Calculated formation energy, volume per atom and density of states near the Fermi level of crystals that contain cobalt

This entry collects the formation energy, volume per atom and density of states near the Fermi level of 11 crystals that contain cobalt. The values are results of r2SCAN calculations performed with the unnamed code.

```
crystal,structure,formation energy (eV/atom),volume per atom (Å³),DOS within 0.2 eV of the Fermi level (states/eV per atom)
Co2AgW,P4/mmm,0.65,12.98,1.2
FeCo3Ni3,R3m,0.01,10.80,0.9
CoNiRuGe6,P3m1,-0.05,15.55,0.4
TiCoCu,Imma,-0.06,12.49,0.9
ZnFeCo2,Heusler,-0.06,11.38,0.9
Ti2CoCu,P4/mmm,-0.16,13.51,1.1
Sc2Co3Ru3C2,P-4m2,-0.25,12.14,0.5
CoNiSiGe,Pmn2_1,-0.31,12.35,0.3
Ta3Co3SiGe2,P-6,-0.37,13.64,0.6
MnAlCo2,Heusler,-0.38,11.34,0.6
Co2NiPtSi4,Pm,-0.52,12.50,0.2
```

The values of volume per atom lie between 10.80 Å³, found for FeCo3Ni3, and 15.55 Å³, found for CoNiRuGe6. For the crystals listed, knowledge of the volume per atom gives little indication of the density of states near the Fermi level. Averaged over the 3 crystals that contain germanium, the volume per atom amounts to 13.85 Å³. For the others, the average is 12.14 Å³. Although the volume per atom of TiCoCu (12.49 Å³) is close to that of Co2NiPtSi4 (12.50 Å³), their densities of states near the Fermi level differ markedly: 0.9 states/eV per atom against 0.2 states/eV per atom.